This table covers density of states near the Fermi level and work function for 14 films that contain palladium. The numbers come from calculations. They were run in SIESTA 5.4.2 with PBE. These calculations used fixed structures. They had been relaxed earlier with PBEsol.

```
crystal,crystal structure,film,DOS within 0.2 eV of the Fermi level (states/eV per atom),work function (eV)
Ag2Pd(100),C2/m,4.6 Å,0.396,4.7
AgPd3(100),I4/mmm,3.9 Å,1.376,4.7
Co3Pd2PtO6(100),C2/m,9.8 Å,0.521,4.6
NiPdGe(100),P4/nmm,9.0 Å,0.333,4.5
Fe3Pd(110),Fm-3m,4.1 Å,0.945,4.4
InPd2Sb(100),Pmn2_1,7.9 Å,0.380,4.3
MgInPd6(100),–,"8 Å, Mg at the surface",0.649,4.3
PdPtSn8(100),C222,9.6 Å,0.423,4.1
Mn3AuPd2(010),Cmmm,12.0 Å,0.602,4.1
Ti2Pd3(001),Cmcm,4.6 Å,0.938,4.0
SrLaPd4As4(010),C2/m,4.3 Å,0.405,3.8
LiPd2Ge(110),Heusler,6.4 Å,0.442,3.8
LaPd2Ge2(100),I4/mmm,6.5 Å,0.880,3.6
Hf10Au2Pd3(100),–,"8 Å, Au at the surface",0.894,3.1
```

Among these crystals, AgPd3(100) has the highest density of states near the Fermi level. NiPdGe(100) has the lowest one. The density of states near the Fermi level and the work function show no clear relation in this table.